# On the band gap and birefringence of crystals of space group P-3m1 that contain fluorine

Calculations with Quantum ESPRESSO 7.5 at the PBEsol level furnish the band gap and birefringence of the 9 crystals of space group P-3m1 that contain fluorine collected in the following table.

```
crystal  band gap (eV)  birefringence, extraordinary less ordinary index
ZnCd2F6            2.8                                             0.007
Al2GaF9            6.2                                             0.000
MgCd2F6            3.3                                            -0.001
K2SnF6             5.3                                            -0.012
K2GeF6             6.0                                            -0.014
Cs2SnF6            5.5                                            -0.023
Cs2TiF6            5.0                                            -0.033
TiTl2F6            3.7                                            -0.058
Na2PtF6            2.3                                            -0.077
```

One looks in vain here for a systematic link between the band gap and the birefringence. At 6.2 eV, the band gap of Al2GaF9 is the largest in the table, whereas that of Na2PtF6, at 2.3 eV, is the smallest.